Table: distance to the site's neighbours and change in volume per atom for point defects in crystals that contain indium

The table below lists the distance to the site's neighbours and change in volume per atom of 13 point defects in crystals that contain indium, all calculated with PBEsol in the unnamed code.

| crystal | crystal structure | defect | mean distance to neighbours (Å) | change in volume (%) |
|---|---|---|---|---|
| Ga3In4As7 | R3m | Fe-doped, cell of 42 atoms | 2.3939 | -0.69 |
| In7Pd3 | Im-3m | Au-doped, cell of 40 atoms | 2.8486 | 0.66 |
| Sc2Ga5InN8 | P-42m | Pb-doped, cell of 32 atoms | 2.2197 | 2.11 |
| Al3InBAs5 | R3m | Pb-doped, cell of 40 atoms | 2.6930 | 0.86 |
| Al2In2SbAs3 | Pmm2 | P-doped, cell of 32 atoms | 2.4939 | -0.67 |
| YAlIn2O6 | R3 | 25% Ce | 2.3716 | 0.56 |
| InSn | CsCl type | Al-doped, cell of 32 atoms | 3.0310 | -0.72 |
| InCdAgSe3 | Cm | Al-doped, cell of 36 atoms | 2.4360 | -0.66 |
| Ga8In2Sb5As5 | Cm | Cd-doped, cell of 40 atoms | 2.7025 | 0.64 |
| InAs | zinc blende | Al-doped, cell of 32 atoms | 2.4840 | -1.33 |
| InCuSe2 | I-42d | 25% Sb | 2.7710 | 2.32 |
| GaInP2 | Pmn2_1 | Fe-doped, cell of 32 atoms | 2.2721 | -0.87 |
| InSb | zinc blende | Pd-doped, cell of 32 atoms | 2.5579 | -2.36 |

InCuSe2 with 25% Sb comes out with the largest change in volume per atom, at 2.32 %, while Pd-doped InSb has the smallest change in volume per atom, at -2.36 %. For these crystals, knowing the change in volume per atom tells you little about the distance to the site's neighbours.